## Minimum direct gap, mean nearest-neighbour distance and density computed for crystals that contain indium

Quantum ESPRESSO was used to calculate the minimum direct gap, mean nearest-neighbour distance and density of 9 crystals that contain indium with PBE, and the results were entered in the table. The mean atomic mass was not a calculated result. It followed directly from the chemical formula.

```
crystal,minimum direct gap (eV),mean nearest-neighbour distance (Å),density (g/cm³),mean atomic mass (u)
CsInI2 (P-3m1),2.6,3.661,4.03,125
TaInPb2O6 (P4/mmm),2.4,2.172,9.43,81
Cs2NaInCl6 (Fm-3m),3.0,2.830,3.29,62
LuGa2InO6 (Cm),2.0,1.958,7.06,53
Ga3InN4 (P-43m),0.9,2.006,6.19,48
GaInCu2O4 (Pnnm),0.5,1.916,6.14,47
ScAlIn2N4 (I-42m),1.6,2.013,5.26,45
Al2InN3 (I4/mmm),2.9,2.032,5.72,35
Al7InN8 (Pm),2.5,1.912,3.84,26
```

The table showed a tendency for crystals of higher mean atomic mass to have a larger mean nearest-neighbour distance. An exception was LuGa2InO6: its mean atomic mass of 53 u was higher than the 35 u of Al2InN3, yet its mean nearest-neighbour distance, 1.958 Å, was smaller than that of Al2InN3, 2.032 Å. Of the crystals listed, CsInI2 had the largest mean nearest-neighbour distance, 3.661 Å, and Al7InN8 had the smallest mean nearest-neighbour distance, 1.912 Å.

With PBE, volumes usually come out slightly above measured values. The densities recorded here were therefore expected to be slightly too low.